The table lists maximum shift of a host atom and outward shift of the neighbours for 15 gallium vacancies, calculated with MACE-MPA-0+D3(BJ) in MACE.

| crystal | crystal structure | defect | max. shift of a host atom (Å) | mean outward shift of neighbours (Å) |
|---|---|---|---|---|
| Ga5Sb2As2P | R3m | Ga vacancy (site 2 of 5), cell of 29 atoms | 2.136 | -0.488 |
| Mg2AlGa3O8 | Cm | Ga vacancy (4-fold site), cell of 27 atoms | 0.253 | 0.202 |
| Al2Ga3AsP4 | Imm2 | Ga vacancy (next to 1 As and 3 P), cell of 29 atoms | 0.371 | -0.208 |
| Ga4InP5 | Imm2 | Ga vacancy (site 1 of 2), cell of 29 atoms | 0.216 | -0.194 |
| Ga4TeSe2S | P3m1 | Ga vacancy (site 2 of 4), cell of 31 atoms | 1.727 | -0.118 |
| AlGa2As3 | I-4m2 | Ga vacancy, cell of 29 atoms | 0.293 | -0.288 |
| GaP | zinc blende | Ga vacancy, cell of 31 atoms | 0.199 | -0.199 |
| Ga4GeO8 | C2/m | Ga vacancy (6-fold site), cell of 25 atoms | 0.333 | 0.146 |
| AlGaO3 | R32 | Ga vacancy, cell of 39 atoms | 0.230 | 0.109 |
| Ga2O3 | R-3c | Ga vacancy, cell of 39 atoms | 0.186 | 0.117 |
| GaInP2 | P3m1 | Ga vacancy (site 2 of 3), cell of 35 atoms | 0.270 | -0.113 |
| Al2GaInN4 | Pmm2 | Ga vacancy, cell of 31 atoms | 0.199 | 0.128 |
| GaAlP2 | R3m | Ga vacancy, cell of 27 atoms | 0.166 | -0.157 |
| GaSe | R3m | Ga vacancy (site 1 of 2), +2% biaxial strain in the (0001) plane, cell of 27 atoms | 1.625 | 0.318 |
| MnGa2O4 | spinel | Ga vacancy, cell of 27 atoms | 0.260 | 0.228 |

The maximum shift of a host atom is largest for the Ga vacancy in Ga5Sb2As2P (2.136 Å) and smallest for the Ga vacancy in GaAlP2 (0.166 Å). The maximum shift of a host atom does not follow the outward shift of the neighbours in any clear way here.